# Films with (100) faces that contain antimony: band gap and electron affinity

The band gap and electron affinity given here for 9 films with (100) faces that contain antimony are calculated values, obtained with LDA in GPAW 26.7.0.

| crystal | crystal structure | film | band gap (eV) | electron affinity (eV) |
|---|---|---|---|---|
| In3SbAsP(100) | Imm2 | 4.3 Å | 1.0 | 4.0 |
| Al2InSb2As(100) | I-4m2 | 4.3 Å | 0.9 | 4.1 |
| AlIn2SbAs2(100) | Imm2 | 8.5 Å | 0.8 | 4.2 |
| Ga2InSb3(100) | I-4m2 | 4.4 Å | 0.7 | 4.2 |
| Ga3Sb2As(100) | I-4m2 | 4.2 Å | 0.8 | 4.3 |
| CdSb(100) | Pbca | 12.8 Å | 0.6 | 4.3 |
| GaInSb2(100) | Pmn2_1 | 6.6 Å | 0.5 | 4.6 |
| NaAg2SbS4(100) | I-42m | 15.2 Å | 0.8 | 4.8 |
| B3SbAs2(100) | Imm2 | 6.9 Å | 0.4 | 5.0 |

In most cases, the band gap is smaller where the electron affinity is larger. The tendency is not followed by NaAg2SbS4(100) and CdSb(100). Although the electron affinity of NaAg2SbS4(100) is larger (4.8 eV against 4.3 eV), its band gap is larger than that of CdSb(100) (0.8 eV against 0.6 eV). A similar exception is presented by Ga3Sb2As(100) in comparison with Ga2InSb3(100). Although a larger electron affinity is computed for Ga3Sb2As(100) (4.3 eV, against 4.2 eV for Ga2InSb3(100)), a band gap of 0.8 eV is obtained, which is larger than the value of 0.7 eV for Ga2InSb3(100). The 5 crystals that contain indium have a mean electron affinity of 4.2 eV, against 4.6 eV for the remaining ones. The largest electron affinity in the table is found for B3SbAs2(100) (5.0 eV), the smallest for In3SbAsP(100) (4.0 eV).